## Results for crystals that contain chlorine: mean nearest-neighbour distance and formation energy

This table collects calculated mean nearest-neighbour distance and formation energy for 13 crystals that contain chlorine, obtained with PET-OMat-S+D3(BJ) in UPET.

```
crystal                     mean nearest-neighbour distance (Å)  formation energy (eV/atom)
VI2Cl2 (Cmmm)                                              2.43                     -1.0394
LiInCl4 (R-3m)                                             2.42                     -1.4089
Cs2AgBiCl6 (Fm-3m)                                         2.92                     -1.6086
PdH12C12N2Cl4 (P-1)                                        1.30                     -0.2551
HgCl2 (Pnma)                                               2.32                     -0.8560
Cs3BrCl2 (Immm)                                            3.49                     -2.1611
NbBr2Cl2 (Cm)                                              2.45                     -1.3407
Cs2NaBiCl6 (Fm-3m)                                         2.93                     -1.9004
ScCl3 (R-3)                                                2.49                     -2.4214
PtH12C12N2Cl4 (P-1)                                        1.30                     -0.2452
CsPbCl3 (cubic perovskite)                                 3.07                     -1.7834
CaCl2 (Pnnm)                                               2.73                     -2.7034
LiInNCl (R3m)                                              2.29                     -0.8161
```

Of all entries, PtH12C12N2Cl4 has the highest formation energy, -0.2452 eV/atom, and CaCl2 the lowest, -2.7034 eV/atom. The formation energy generally runs against the mean nearest-neighbour distance: a larger mean nearest-neighbour distance mostly comes with a lower formation energy. Compare CsPbCl3 and ScCl3: the mean nearest-neighbour distance is 3.07 Å for CsPbCl3 and 2.49 Å for ScCl3, yet the formation energy of CsPbCl3, -1.7834 eV/atom, is higher than that of ScCl3, -2.4214 eV/atom. The mean formation energy is -0.4388 eV/atom among the 3 crystals that contain nitrogen and -1.7223 eV/atom among the others. With 2.45 Å and 2.49 Å, the mean nearest-neighbour distance of NbBr2Cl2 and ScCl3 is almost equal. Their formation energy differs clearly, -1.3407 eV/atom for NbBr2Cl2 and -2.4214 eV/atom for ScCl3.